### Crystals that contain aluminium: volume per atom, density and minimum direct gap

For 16 crystals that contain aluminium, the volume per atom, density and minimum direct gap were calculated with optB88-vdW. The calculations were done in VASP. The table shows the results. The mean atomic mass column was not calculated. It comes from the formula of each crystal.

```
crystal               volume per atom (Å³)  mean atomic mass (u)  density (g/cm³)  minimum direct gap (eV)
YScAlN3 (P3m1)                        11.5                 33.81            4.890                     1.57
Al4C3 (R-3m)                          11.6                 20.57            2.942                     2.16
AlInO3 (Imma)                         10.2                 37.96            6.183                     1.86
AlAs (zinc blende)                    23.4                 50.95            3.608                     1.78
AlSb (zinc blende)                    30.1                 74.37            4.102                     1.25
YAlO3 (P6_3/mmc)                      11.9                 32.78            4.578                     4.05
AlGaO3 (Imma)                          9.3                 28.94            5.152                     1.96
AlCuSeS (I2_12_12_1)                  20.4                 50.39            4.102                     1.30
Al2SbAs (P3m1)                        26.7                 62.66            3.898                     0.27
AlIn2N3 (P6_3mc)                      14.1                 49.77            5.855                     0.41
AlGa2AsP2 (I-4m2)                     21.7                 50.55            3.871                     1.23
SrAlSiH (P3m1)                        19.1                 35.92            3.125                     1.31
AlB2N3 (Cmc2_1)                        7.3                 15.10            3.427                     4.68
Al2O3 (R-3c)                           8.7                 20.39            3.901                     6.13
CaAlSiH (P3m1)                        17.4                 24.04            2.300                     1.28
Al2BP3 (Imm2)                         17.5                 26.28            2.490                     1.31
```

The mean atomic mass and the volume per atom seem to rise together. There may be exceptions to this. One exception can be seen when AlInO3 is compared with CaAlSiH. AlInO3 has the higher mean atomic mass, 37.96 u against 24.04 u. But its volume per atom is smaller, 10.2 Å³ against 17.4 Å³. Another case is YScAlN3 compared with Al2BP3. Here YScAlN3 has 33.81 u for the mean atomic mass and Al2BP3 has 26.28 u. For the volume per atom, the value of YScAlN3 is 11.5 Å³ and that of Al2BP3 is 17.5 Å³. This means that YScAlN3 has the higher mean atomic mass but a smaller volume per atom. The table spans values of the volume per atom from 7.3 Å³ to 30.1 Å³. The top value is found for AlSb. The bottom value is found for AlB2N3. A mean volume per atom of 23.9 Å³ is found for the 3 crystals that contain arsenic. The remaining crystals give a mean of 14.5 Å³.